Calculated values: degree of spin polarisation near the Fermi level, maximum atomic spin moment, mean nearest-neighbour distance and formation energy of crystals that contain manganese

In the following table, 9 crystals that contain manganese are compared by their degree of spin polarisation near the Fermi level, maximum atomic spin moment, mean nearest-neighbour distance and formation energy, as calculated with rev-vdW-DF2 in VASP.

```
crystal                    degree of spin polarisation (%)  max. spin moment of an atom (μB)  mean nearest-neighbour distance (Å)  formation energy (eV/atom)
MnBiO3 (cubic perovskite)                            28.86                              3.38                               2.0974                       -1.50
MnGeO2 (P4mm)                                         2.92                              3.46                               2.0005                       -1.17
MnSeS (P2/m)                                         27.04                              2.74                               2.3649                       -0.57
MnNiSe2 (R3m)                                        46.25                              3.18                               2.3632                       -0.31
MnTeS (P-6m2)                                        58.94                              1.72                               2.4558                       -0.28
VMnTe4 (P-6m2)                                       47.61                              2.61                               2.6808                       -0.20
Mn2Ge2TeSe3 (Pm)                                     15.89                              4.26                               2.6786                       -0.16
MnPtSb (P4_2/mmc)                                    15.14                              3.95                               2.7113                       -0.09
MnPTe3 (R-3)                                         55.78                              1.87                               2.5225                        0.01
```

Values of the maximum atomic spin moment extend from 4.26 μB in the case of Mn2Ge2TeSe3 to 1.72 μB in the case of MnTeS. There is a general tendency for the degree of spin polarisation near the Fermi level to be lower when the maximum atomic spin moment is larger. The tendency does not hold for Mn2Ge2TeSe3 and MnGeO2: Mn2Ge2TeSe3 has the larger maximum atomic spin moment of the two, 4.26 μB against 3.46 μB, but its degree of spin polarisation near the Fermi level, 15.89 %, is higher than that of MnGeO2, 2.92 %.